Below are the energy above the bulk, mean nearest-neighbour distance and layer spacing of 10 sheets that contain bismuth. We calculated them with LDA, using SIESTA.

| crystal | form | energy above the bulk (J/m²) | mean nearest-neighbour distance (Å) | layer spacing (Å) |
|---|---|---|---|---|
| SnBiSbTe4 | 2 layers | 0.359 | 3.07 | 13.6456 |
| BiSbTe3 | 3 layers | 0.374 | 3.06 | 9.9671 |
| Bi2Sb2Te5Se | 2 layers | 0.380 | 3.03 | 9.9317 |
| BiTeCl | 3 layers | 0.344 | 2.95 | 5.9651 |
| ScGeBiTe4 | 2 layers | 0.496 | 2.93 | 13.5677 |
| FeBi2Se4 | 2 layers | 0.282 | 2.75 | 12.4867 |
| BiSbS3 | 3 layers | 0.318 | 2.74 | 8.8346 |
| LiBiCl4 | 2 layers | 0.162 | 2.59 | 5.6771 |
| AgBiCl2O | 2 layers | 1.069 | 2.40 | 6.2612 |
| MoBiN3 | 2 layers | 3.234 | 1.97 | 4.8020 |

On the whole, a crystal with a larger layer spacing also has a larger mean nearest-neighbour distance. This is a tendency, not a law. ScGeBiTe4 is an exception. Its layer spacing is larger than that of BiSbTe3 (13.5677 Å against 9.9671 Å). Yet its mean nearest-neighbour distance is smaller: 2.93 Å against 3.06 Å.